I ran PBEsol calculations in GPAW on 11 films with (11-20) faces to get their minimum direct gap and ionisation energy. The table gives the results. The geometries come from an earlier relaxation with LDA.

```
crystal,crystal structure,film,minimum direct gap (eV),ionisation energy (eV)
Ga2SbP(11-20),R3m,4.0 Å,1.8,5.10
ZnCdO2(11-20),R3m,10.0 Å,0.7,5.66
LiGaO2(11-20),R-3m,8.7 Å,2.8,5.91
NaYF4(11-20),–,"8 Å, Y at the surface",6.2,7.38
InCuPI(11-20),R3m,14.5 Å,0.9,4.70
Na2YTlF8(11-20),–,"8 Å, Tl at the surface",3.7,7.75
GaInSbAs(11-20),P3m1,8.5 Å,1.1,4.89
CdPbTeSe(11-20),R3m,4.2 Å,1.9,4.91
CsICl2(11-20),R-3m,6.0 Å,2.5,5.99
Cd2TeS(11-20),P3m1,8.6 Å,1.6,5.56
HfSiC2(11-20),P3m1,10.0 Å,1.4,3.80
```

Crystals with a higher ionisation energy mostly have a larger minimum direct gap as well, though not without exceptions. ZnCdO2(11-20) does not fit this: its ionisation energy is higher than that of CdPbTeSe(11-20) (5.66 eV against 4.91 eV), yet its minimum direct gap is smaller (0.7 eV against 1.9 eV). Na2YTlF8(11-20) has the highest ionisation energy in the table, 7.75 eV, and HfSiC2(11-20) the lowest, 3.80 eV.